Here we look at 6 crystals of space group Cmmm that contain oxygen. The table shows their densities of states near the Fermi level. We calculated these values with PW91, using GPAW. The structures used here were not relaxed with the same method. They were relaxed beforehand with PBEsol. The mean atomic mass was not computed by the program. It is simply worked out from the formula.

\begin{tabular}{lrr}
\hline
crystal & DOS within 0.2 eV of the Fermi level (states/eV per atom) & mean atomic mass (u) \\
\hline
VAlSe2O2 & 0.598 & 44.64 \\
NbSO & 0.506 & 46.99 \\
NbAlSe2O2 & 0.394 & 51.64 \\
PtWO4 & 0.394 & 73.82 \\
AlSbSe2O2 & 0.355 & 56.45 \\
TaAlSe2O2 & 0.173 & 66.31 \\
\hline
\end{tabular}

Now compare the density of states near the Fermi level with the mean atomic mass. Crystals with a higher density of states near the Fermi level mostly have a lower mean atomic mass. This is a tendency, not a strict rule. Take PtWO4 and AlSbSe2O2 as a counterexample. Their density of states near the Fermi level values are 0.394 states/eV per atom and 0.355 states/eV per atom. Their mean atomic mass values are 73.82 u and 56.45 u. So PtWO4 has the higher density of states near the Fermi level, but its mean atomic mass is higher. Let us start with the density of states near the Fermi level. VAlSe2O2 has the highest density of states near the Fermi level in the table, at 0.598 states/eV per atom. TaAlSe2O2 has the lowest, at 0.173 states/eV per atom.